## Results for crystals that contain boron: density of states near the Fermi level and volume per atom

In SIESTA 5.4.2, we ran revPBE calculations on 6 crystals that contain boron. The table holds the resulting density of states near the Fermi level and volume per atom.

| crystal | structure | DOS within 0.2 eV of the Fermi level (states/eV per atom) | volume per atom (Å³) |
|---|---|---|---|
| GaBSb2 | P3m1 | 0.07 | 24.78 |
| InBP2 | P3m1 | 0.08 | 18.88 |
| AlBPN | Cm | 0.13 | 12.28 |
| FeNiW4B4 | C2/m | 0.41 | 10.52 |
| FeNiMo4B4 | C2/m | 0.49 | 10.46 |
| CrB | I4_1/amd | 0.55 | 8.42 |

Of all crystals in the table, GaBSb2 has the largest volume per atom (24.78 Å³), and CrB has the smallest volume per atom (8.42 Å³). Ranked by volume per atom and ranked by density of states near the Fermi level, the crystals come out in opposite orders, with no exceptions.